This table gives calculated values of the Fermi velocity and density for 14 crystals of space group P3m1. All calculations were carried out with r2SCAN in the unnamed plane-wave code.

| crystal | mean Fermi velocity (×10⁵ m/s) | density (g/cm³) |
|---|---|---|
| NiAuSnSb | 7.348 | 10.35 |
| TaWC | 6.962 | 15.94 |
| WMoB | 6.107 | 12.51 |
| Al2CuRh | 5.916 | 6.55 |
| AlRh | 5.131 | 7.51 |
| NiAuPdSn | 5.115 | 11.03 |
| GePb2C | 3.771 | 8.28 |
| Nb2CN | 3.726 | 6.45 |
| B2SbN | 3.699 | 5.41 |
| HfMoCN | 3.571 | 11.18 |
| TaSiC2 | 3.400 | 7.90 |
| TaRuCN | 3.142 | 11.80 |
| HfCuN2 | 2.504 | 9.57 |
| TiWSi | 2.345 | 9.01 |

For this set of crystals, the Fermi velocity neither rises nor falls consistently with the density.